Calculations with PBE in VASP 6.6.1 gave the ionisation energy and minimum direct gap shown below for 10 films that contain tungsten.

| crystal | crystal structure | film | ionisation energy (eV) | minimum direct gap (eV) |
|---|---|---|---|---|
| HfWO4(100) | P-1 | 5.0 Å | 3.493 | 0.39 |
| ZnWO4(010) | P2/c | 17.5 Å | 7.194 | 2.98 |
| HgWTeO6(100) | P-42_1m | 10.6 Å | 7.515 | 2.43 |
| La2WO6(11-20) | R-3 | 9.6 Å | 5.805 | 2.98 |
| In2WO6(001) | P4_2/mnm | 14.5 Å | 4.766 | 1.23 |
| TiWO4(001) | P2_1/c | 5.0 Å | 4.819 | 0.39 |
| TiWO5(100) | Pmn2_1 | 5.7 Å | 7.090 | 2.49 |
| Li4WO4(101) | I4/m | 5.9 Å | 3.684 | 1.43 |
| Sr2ZnWO6(010) | P2_1/c | 11.4 Å | 5.741 | 2.19 |
| MgWO4(001) | P2/c | 10.0 Å | 7.714 | 3.69 |

As a rule, the ionisation energy is higher for the crystals whose minimum direct gap is larger. La2WO6(11-20) departs from the tendency relative to HgWTeO6(100): a larger minimum direct gap (2.98 eV against 2.43 eV) with a lower ionisation energy (5.805 eV against 7.515 eV).